**Table of maximum atomic spin moment and formation energy for crystals that contain niobium**

We ran PBE calculations in VASP for 19 crystals that contain niobium, and the table gives their maximum atomic spin moment and formation energy.

```
crystal	structure	max. spin moment of an atom (μB)	formation energy (eV/atom)
Ca2NbFeO6	Amm2	3.1	-2.483
TaNb2Co8Mo	P3m1	1.1	-0.134
Nb7Co6B2C6	P6/m	0.3	-0.070
Nb4MnAs	P4/mcc	0.9	-0.190
NbMn2AlS6	R3	3.9	-0.768
NbCrFe	Cm	1.4	-0.073
Ta2NbCo3Ge3	Ima2	0.5	-0.354
NbMoO4	P2_1/c	2.1	-2.039
NbRuPb2O6	I4/m	0.8	-1.598
NbFe3	Fm-3m	2.6	-0.071
Ti2NbVO8	C222	1.6	-2.784
Nb2V2GaC3	P6_3/mmc	0.0	-0.452
Nb5CrRu10B4	P4/m	1.6	-0.401
ZrNb2Co9	I4/mmm	1.1	-0.088
NbCrN2	P-6m2	0.7	-0.694
Nb2Cr2Ni2C	I-4m2	1.1	-0.085
Ti2Nb2Ni2C	I-4m2	0.0	-0.441
Zr2Nb2Mn3Cr5	P6_3/mmc	1.2	-0.071
Nb2Ni3Si	P6_3/mmc	0.1	-0.457
```

We see no clear relation between the maximum atomic spin moment and the formation energy here.